### Young's modulus, bulk modulus and elastic constant C44 across crystals that contain rubidium

Below are 8 crystals that contain rubidium. The Young's modulus, bulk modulus and elastic constant C44 shown for them are MACE-MPA-0 results from MACE.

| crystal | structure | Young's modulus (GPa) | bulk modulus (GPa) | C44 (GPa) |
|---|---|---|---|---|
| Rb3Sr | Cu3Au type | 3.9 | 3 | 2 |
| Rb2Ca2SbAs | P4mm | 28.2 | 22 | 8 |
| Rb2PtH4 | I4/mmm | 20.6 | 20 | 8 |
| RbScHf2O6 | P4/mmm | 181.6 | 132 | 43 |
| RbLaSn2O6 | P4/mmm | 209.7 | 141 | 77 |
| RbNbO3 | cubic perovskite | 261.5 | 161 | 96 |
| Rb2TaNbO6 | Fm-3m | 277.0 | 169 | 102 |
| RbAsO3 | cubic perovskite | 203.6 | 101 | 105 |

Now compare the Young's modulus with the bulk modulus. Crystals whose Young's modulus is higher mostly have a higher bulk modulus too. This is a tendency, not a strict rule. Compare RbAsO3 with RbScHf2O6. The Young's modulus is 203.6 GPa for RbAsO3 and 181.6 GPa for RbScHf2O6. The bulk modulus is 101 GPa for RbAsO3 and 132 GPa for RbScHf2O6. So here the trend breaks, since the bulk modulus of RbAsO3 is lower. Take the 5 crystals that contain oxygen as one group. Their Young's modulus averages 226.7 GPa. Everything else averages 17.6 GPa. Rb2TaNbO6 has the highest Young's modulus here, 277.0 GPa. Rb3Sr has the lowest, 3.9 GPa.